Listed below are 10 crystals of space group F-43m together with their net spin moments per atom. The values come from PBE calculations performed in CP2K. The crystal structures used here had previously been relaxed with PBEsol. The mean atomic mass is not a calculated result but follows directly from the chemical formula. Calculations of this kind do not show whether all of these crystals can be made, and some of them exist only on paper.

| crystal | mean atomic mass (u) | net moment per atom (μB) |
|---|---|---|
| MnAgPtPb | 141 | 1.1 |
| MnAgPtGe | 108 | 1.0 |
| MnInNiAu | 106 | 1.0 |
| MnNiAgGe | 74 | 1.0 |
| MnAgPtSn | 119 | 1.0 |
| ScHfFe4 | 74 | 1.0 |
| CaMgCr4O8 | 29 | 0.9 |
| KLiMoCl6 | 39 | 0.2 |
| InMo4Se8 | 87 | 0.1 |
| FeCuRh4S8 | 56 | 0.0 |

Of all entries, MnAgPtPb shows the largest net spin moment per atom (1.1 μB). At the other end stands FeCuRh4S8, with 0.0 μB. A higher mean atomic mass usually goes with a larger net spin moment per atom in this table.

One departure concerns InMo4Se8 and CaMgCr4O8. The mean atomic mass is 87 u for InMo4Se8 and 29 u for CaMgCr4O8, while the net spin moment per atom is 0.1 μB and 0.9 μB respectively, so the net spin moment per atom of InMo4Se8 is smaller despite the higher mean atomic mass. Splitting the table by whether the crystals contain manganese gives mean net spin moments per atom of 1.0 μB for those 5 and 0.4 μB for the rest.